For 7 crystals that contain nitrogen, the effective electron mass, minimum direct gap and effective hole mass were calculated with PBEsol using FLEUR, and the results are collected in the table below. The geometries come from an earlier relaxation with PBE.

| crystal | structure | electron mass (mₑ) | minimum direct gap (eV) | hole mass (mₑ) |
|---|---|---|---|---|
| Sc3InN4 | R-3m | 0.4 | 1.6 | 0.396 |
| YAl4N5 | I4/m | 0.4 | 2.7 | 0.448 |
| Sc4In3N7 | C2/m | 0.9 | 1.7 | 0.469 |
| Sc4InN5 | Immm | 0.3 | 0.8 | 0.521 |
| BN | wurtzite | 0.4 | 8.1 | 0.692 |
| ScAl2InN4 | P3m1 | 0.3 | 1.6 | 0.799 |
| Y2GaInN4 | P-42m | 0.2 | 0.4 | 1.678 |

If the crystals are compared in pairs, the one with the larger effective hole mass usually has the smaller effective electron mass. Compare Sc4In3N7 with Sc3InN4: Sc4In3N7 has the larger effective hole mass (0.469 mₑ against 0.396 mₑ) but the larger effective electron mass (0.9 mₑ against 0.4 mₑ).